Titanium-doped crystals: distance to the site's neighbours and change in volume per atom

PET-MAD-S 1.6 calculations in UPET supplied the distance to the site's neighbours and change in volume per atom of the 16 titanium-doped crystals in the following table.

```
crystal   crystal structure                                                               defect  mean distance to neighbours (Å)  change in volume (%)
SnS2                  Fd-3m                                           Ti-doped, cell of 24 atoms                            2.468                  −1.4
HfC               rock salt                                           Ti-doped, cell of 32 atoms                            2.268                  −1.0
VIr3             Cu3Au type                                           Ti-doped, cell of 32 atoms                            2.723                   0.4
ReB2               P6_3/mmc                                           Ti-doped, cell of 24 atoms                            2.277                   0.5
Zr5Te4                 I4/m                                           Ti-doped, cell of 27 atoms                            2.945                  −0.9
ZrHfSbAs             P6_3mc                                           Ti-doped, cell of 32 atoms                            2.754                  −0.9
TaN                 WC type                                           Ti-doped, cell of 36 atoms                            2.226                  −0.6
YSb               rock salt                                           Ti-doped, cell of 32 atoms                            2.946                  −1.8
IrO2                 rutile                                           Ti-doped, cell of 24 atoms                            1.963                   0.0
Nb                      bcc                                           Ti-doped, cell of 32 atoms                            2.889                  −0.2
TaVC2                  R-3m                                           Ti-doped, cell of 28 atoms                            2.168                  −0.8
VAlC2                  P3m1                                           Ti-doped, cell of 32 atoms                            2.096                   1.0
Sc5AlN6                C2/m                                           Ti-doped, cell of 24 atoms                            2.138                  −1.5
MgZn2           cubic Laves                                           Ti-doped, cell of 24 atoms                            2.981                  −0.5
Zr5Al2C3               R-3m                                           Ti-doped, cell of 30 atoms                            2.188                  −1.5
ZrMo2              I4_1/amd  Ti-doped, −0.8% biaxial strain in the (001) plane, cell of 24 atoms                            3.133                  −0.6
```

Between distance to the site's neighbours and change in volume per atom the table reveals no consistent trend. For Ti-doped HfC and Ti-doped ReB2 the distance to the site's neighbours is nearly equal (2.268 Å, 2.277 Å), while the change in volume per atom differs markedly (−1.0 %, 0.5 %). No crystal in the table exceeds Ti-doped VAlC2 in change in volume per atom (1.0 %), and none falls below Ti-doped YSb (−1.8 %). A mean change in volume per atom of 0.2 % is found for the 3 crystals that contain vanadium, and of −0.8 % for the rest.